The maximum atomic spin moment and volume per atom of 11 crystals that contain cadmium were calculated with PBE+U, using VASP 6.6.1, and are collected in the table. Unlike the other columns, the mean atomic mass comes directly from the formula.

```
crystal             max. spin moment of an atom (μB)  mean atomic mass (u)  volume per atom (Å³)
GdMg2Cd2Pt (P-62m)                               7.0                   104                 21.98
EuZnCd4 (P-62m)                                  6.8                   111                 24.17
MnCdTe2 (Cm)                                     4.6                   106                 35.00
CdFe2F8 (I422)                                   4.4                    34                 13.25
Cd2FeAsO6 (Cmc2_1)                               4.2                    45                 13.93
Mn3Cd2O8 (C2/m)                                  3.2                    40                 11.86
Cr7CdO12 (Im-3)                                  3.1                    33                 10.45
Cr6Cd4O13 (I-43m)                                2.9                    42                 16.37
RbCdCoF5 (Imma)                                  2.8                    44                 17.83
CdCoO2 (Pbam)                                    2.6                    51                 13.19
Al4CdCuO8 (F-43m)                                0.5                    29                 10.32
```

Crystals with a larger volume per atom mostly have a larger maximum atomic spin moment as well. RbCdCoF5 and CdFe2F8 go against this: RbCdCoF5 has the larger volume per atom (17.83 Å³ against 13.25 Å³), yet its maximum atomic spin moment is smaller (2.8 μB against 4.4 μB). The maximum atomic spin moment ranges from 0.5 μB for Al4CdCuO8 to 7.0 μB for GdMg2Cd2Pt. Bear in mind that some of these crystals exist only on paper, and calculations like these cannot tell whether all of them can be made.